**Crystals of two elements: volume per atom and density**

The volume per atom and density shown for the following 16 crystals of two elements were obtained by calculation, with mBEEF as the method and VASP as the code. Mean atomic masses are derived from the formulas and are not outputs of the calculations.

```
crystal	structure	volume per atom (Å³)	mean atomic mass (u)	density (g/cm³)
SiO2	rutile	7.77	20	4.28
SiC	wurtzite	10.25	20	3.25
NiO	R-3m	9.09	37	6.82
NiSi2	fluorite	12.84	38	4.95
Al5Ru	Pmmm	14.76	39	4.42
Ti5Si3	P6_3/mcm	15.21	40	4.42
SnO2	P4_2/nmc	11.42	50	7.31
SiGe	wurtzite	21.02	50	3.98
OsB2	P6_3/mmc	8.84	71	13.26
PbO2	Pa-3	13.01	80	10.18
NbAs	WC type	17.04	84	8.18
PdGe	zinc blende	21.59	90	6.89
GeSn	Pmma	29.00	96	5.48
Hf5Si3	P6_3/mcm	17.89	122	11.33
Hf2C	CdI2 type	16.06	123	12.72
InAu3	Pmmn	17.88	176	16.38
```

- As a rule, the volume per atom is larger where the mean atomic mass is higher, though the trend is not strict.
- The trend does not hold for OsB2 and NiSi2. Although OsB2 has a higher mean atomic mass (71 u versus 38 u), its volume per atom is smaller, at 8.84 Å³ compared with 12.84 Å³.
- Taking only the 3 crystals that contain germanium, the volume per atom averages 23.87 Å³. The remaining crystals average 13.24 Å³.